Crystals of three elements and their calculated mean nearest-neighbour distance, density, formation energy and band gap

We take 6 crystals of three elements and compare their mean nearest-neighbour distance, density, formation energy and band gap, calculated with rSCAN using GPAW.

```
crystal,mean nearest-neighbour distance (Å),density (g/cm³),formation energy (eV/atom),band gap (eV)
Si4GeC3 (P-43m),1.995,3.62,0.1947,0.000
AlCuRu (half-Heusler),2.437,7.14,0.1940,0.000
Li3SbS4 (I-43m),2.511,2.79,-0.8642,2.340
SrAg2Se2 (P-3m1),2.816,6.16,-1.0094,0.962
RbLiSe (P4/nmm),2.930,3.56,-1.3577,2.902
HfGeO4 (Cmmm),1.931,7.97,-2.7332,2.170
```

The highest formation energy belongs to Si4GeC3, at 0.1947 eV/atom, and the lowest formation energy to HfGeO4, at -2.7332 eV/atom. Crystals with a larger band gap tend to have a lower formation energy, though not in every case. Take Li3SbS4 and SrAg2Se2: the band gap is larger for Li3SbS4 (2.340 eV against 0.962 eV), but the formation energy is higher (-0.8642 eV/atom against -1.0094 eV/atom).